For 11 crystals that contain indium, band gap and mean nearest-neighbour distance were calculated with PBE using ABINIT 10.8.3. The results are listed below. The mean atomic mass is not a calculated result. It follows from the formula.

| crystal | mean atomic mass (u) | band gap (eV) | mean nearest-neighbour distance (Å) |
|---|---|---|---|
| Al5InN6 (Cm) | 27.81 | 2.54 | 1.9178 |
| AlIn2P3 (P3m1) | 58.26 | 1.04 | 2.4753 |
| YSc2InN4 (I-4m2) | 43.71 | 0.80 | 2.2597 |
| AlGa3In2As3P3 (P1) | 65.29 | 0.70 | 2.4501 |
| In3SbS4 (I-43m) | 74.31 | 0.64 | 2.6758 |
| Al3Ga2InAs6 (P31m) | 65.40 | 0.63 | 2.4974 |
| InBPN (P3m1) | 42.65 | 0.00 | 1.8287 |
| GaInAs2 (R3m) | 83.60 | 0.00 | 2.5399 |
| ScIn3 (Cu3Au type) | 97.35 | 0.00 | 3.2100 |
| GaInAsN (Pmm2) | 68.37 | 0.00 | 2.2105 |
| In2SbAs (P3m1) | 106.58 | 0.00 | 2.7332 |

At the top of the mean nearest-neighbour distance range is ScIn3 with 3.2100 Å. At the bottom is InBPN with 1.8287 Å. The table shows a tendency for mean nearest-neighbour distance to be larger where mean atomic mass is higher. GaInAsN and AlIn2P3 do not fit this pattern. Mean atomic mass is higher for GaInAsN (68.37 u against 58.26 u), while its mean nearest-neighbour distance is smaller (2.2105 Å against 2.4753 Å).

Calculations like these say nothing about whether every crystal here can be made, and some are known only on paper.